For this exercise, 9 films that contain gallium were calculated with HSE06 in VASP 6.6.1, and the table gives their electron affinity, ionisation energy and band gap.

| crystal | crystal structure | film | electron affinity (eV) | ionisation energy (eV) | band gap (eV) |
|---|---|---|---|---|---|
| Ga2In3P5(100) | I-4m2 | 6.0 Å | 4.523 | 5.59 | 1.063 |
| GaBiTeO6(11-20) | P312 | 10.4 Å | 4.324 | 7.86 | 3.535 |
| GaAlSb2(110) | I-42d | 4.3 Å | 3.575 | 5.38 | 1.809 |
| Al4GaAsP4(010) | Cm | 3.9 Å | 3.494 | 6.38 | 2.882 |
| AlGa2As2P(010) | Imm2 | 11.9 Å | 4.010 | 5.63 | 1.621 |
| SrAlGaSe4(100) | P4/nbm | 7.7 Å | 3.319 | 6.78 | 3.464 |
| Zn2GaNO2(100) | Cmc2_1 | 9.6 Å | 3.388 | 6.29 | 2.897 |
| SrAlGaS4(101) | P4/nbm | 9.2 Å | 3.104 | 6.71 | 3.609 |
| Li3AlGa2O6(010) | Cm | 13.8 Å | 3.650 | 6.94 | 3.288 |

Of the crystals in the table, GaBiTeO6(11-20) has the highest ionisation energy, 7.86 eV, and GaAlSb2(110) the lowest, 5.38 eV. If we order the crystals by band gap, the ionisation energy mostly increases along the list as well. Check SrAlGaS4(101) and Li3AlGa2O6(010) for yourself. SrAlGaS4(101) has the larger band gap (3.609 eV, against 3.288 eV for Li3AlGa2O6(010)), yet its ionisation energy (6.71 eV) is lower than that of Li3AlGa2O6(010) (6.94 eV).